Here are 12 crystals of space group P2/m. The Debye temperature, maximum zone-centre phonon frequency without LO shift and longitudinal speed of sound in each row come from PET-OMat-S calculations run in UPET.

```
crystal	elastic Debye temperature (K)	max. phonon at Γ, no LO shift (cm⁻¹)	longitudinal speed of sound (km/s)
Pb6Te2SeS3	185.65	177	3.2
In6CoCu2Ag3	197.08	210	3.5
CoPd2Pt	312.47	240	4.4
TaVW2	276.52	271	4.6
Co2CuAg	347.56	271	4.9
Cr7W	514.22	330	6.3
Ti3Al2Cu	427.66	342	6.1
Zr4Si3Ge	289.24	355	5.0
NaCrMoS4	280.42	358	4.1
Al5Ni2CuRu2	508.47	396	6.5
NbMo3N4	731.81	584	8.3
Sr3Mg3N4	393.82	692	5.7
```

The Debye temperature ranges from 185.65 K for Pb6Te2SeS3 up to 731.81 K for NbMo3N4. Crystals with a higher longitudinal speed of sound mostly have a higher Debye temperature too. TaVW2 and CoPd2Pt go against this. TaVW2 has the higher longitudinal speed of sound, 4.6 km/s to 4.4 km/s, while its Debye temperature of 276.52 K is lower than the 312.47 K of CoPd2Pt.